For 9 crystals of space group F-43m, the elastic constant C12 and elastic constant C44 were calculated in SIESTA with PBE. The results are tabulated here. The mean atomic mass requires no calculation beyond the formula.

\begin{tabular}{lrrr}
\hline
crystal & C12 (GPa) & mean atomic mass (u) & C44 (GPa) \\
\hline
NaLiSiH6 & 15.4 & 7 & 20.50 \\
CaLiAlAg & 36.2 & 45 & 12.86 \\
NaIn5S8 & 49.2 & 61 & 25.83 \\
LiCd2Ge & 58.9 & 76 & 9.46 \\
LiMgAuSn & 64.8 & 87 & 42.93 \\
LiMgPtSn & 75.5 & 86 & 70.02 \\
SnSiO4 & 91.4 & 35 & 26.68 \\
TiSiO4 & 100.5 & 23 & 34.60 \\
NiCu2Sn & 132.8 & 76 & 73.10 \\
\hline
\end{tabular}

Of all entries, NiCu2Sn shows the highest elastic constant C12 (132.8 GPa) and NaLiSiH6 the lowest elastic constant C12 (15.4 GPa). In most cases, the elastic constant C12 is higher where the elastic constant C44 is higher. NaLiSiH6 runs against this: its elastic constant C44 is higher than that of LiCd2Ge (20.50 GPa against 9.46 GPa), yet its elastic constant C12 is lower (15.4 GPa against 58.9 GPa).